Listed below are 9 iodine-doped crystals that contain tellurium together with their change in volume per atom and density of states near the Fermi level, as calculated with PBE+D3(BJ) using GPAW.

| crystal | crystal structure | defect | change in volume (%) | DOS within 0.4 eV of the Fermi level (states/eV per atom) |
|---|---|---|---|---|
| Pt2Te2SeS | P3m1 | I-doped, cell of 24 atoms | 4.6 | 0.353 |
| HfSiTe | P4/nmm | I-doped, cell of 24 atoms | 3.0 | 0.236 |
| Pt2TeSeS2 | Pm | I-doped, cell of 24 atoms | 2.2 | 0.319 |
| Pt3Te2Se4 | P3m1 | I-doped, cell of 36 atoms | 2.0 | 0.344 |
| GaCuSb2Te5 | P3m1 | I-doped, cell of 36 atoms | 1.3 | 0.325 |
| NbWTe2Se2 | P3m1 | I-doped, cell of 24 atoms | 0.6 | 0.330 |
| TaMoTeSe3 | P3m1 | I-doped, cell of 24 atoms | 0.5 | 0.315 |
| Hf4Te5Se3 | P3m1 | I-doped, cell of 36 atoms | 0.5 | 0.271 |
| Ta2W2TeSe7 | P3m1 | I-doped, cell of 36 atoms | 0.3 | 0.404 |

- The change in volume per atom ranges from 0.3 % for I-doped Ta2W2TeSe7 to 4.6 % for I-doped Pt2Te2SeS.
- The values in the table reveal no clear connection between density of states near the Fermi level and change in volume per atom.
- Averaged over the 3 crystals that contain platinum, the change in volume per atom is 2.9 %. For the remaining crystals the mean is 1.0 %.